Below are 17 crystals of space group R3m that contain boron. For each, the elastic constant C33 and formation energy are given. The values come from MACE-MPA-0 calculations in MACE.

```
crystal,C33 (GPa),formation energy (eV/atom)
InBN2,415,0.14
AlB4PN4,562,-0.69
GaB6P7,284,-0.30
InB4Sb4As,55,0.32
In3B2As3P2,146,0.14
GdGa3B3,92,0.15
ScBAsP,189,-0.27
AlB3P2N2,346,-0.51
Al3B2As3P2,159,-0.15
B5As2P2N,371,-0.09
Al3B2Sb2As3,152,0.02
ScB4N5,623,-0.92
BSbAsP,81,0.19
B2PN,522,-0.32
TaMnB4,514,-0.51
InB6Sb5P2,46,0.25
Al2B2Sb2AsP,143,-0.02
```

The elastic constant C33 is highest for ScB4N5, 623 GPa, and lowest for InB6Sb5P2, 46 GPa. There is a negative tendency. Where the formation energy is higher, the elastic constant C33 is mostly lower. An exception: InBN2 has a higher formation energy than Al3B2As3P2 (0.14 eV/atom against -0.15 eV/atom). Its elastic constant C33 is higher all the same (415 GPa against 159 GPa).